For 11 crystals of four elements, the elastic constant C12 and minimum direct gap were calculated with optB88-vdW using CP2K. The results are collected in the following table.

| crystal | C12 (GPa) | minimum direct gap (eV) |
|---|---|---|
| GeSb2Te2S2 (R3m) | 27.91 | 0.6 |
| YAlInN3 (P3m1) | 147.58 | 1.9 |
| Zn3HgSeS3 (P3m1) | 45.90 | 0.6 |
| WMoSe2S2 (P3m1) | 49.40 | 1.3 |
| Al3BAs2P2 (P3m1) | 48.08 | 0.6 |
| CsKHCl (P4mm) | 12.89 | 3.3 |
| WMoTe2Se2 (P-6m2) | 36.05 | 0.6 |
| SnBiSbTe4 (R3m) | 16.97 | 0.4 |
| AlGa2As2P (I-4m2) | 20.93 | 0.9 |
| BiSbTe2Se (R3m) | 18.41 | 0.2 |
| CsRbICl (P4mm) | 15.43 | 4.1 |

The elastic constant C12 ranges from 12.89 GPa for CsKHCl to 147.58 GPa for YAlInN3. Comparing the columns for elastic constant C12 and minimum direct gap reveals no consistent trend. Averaged over the 3 crystals that contain aluminium, the elastic constant C12 is 72.20 GPa. The average for the other crystals is 27.87 GPa.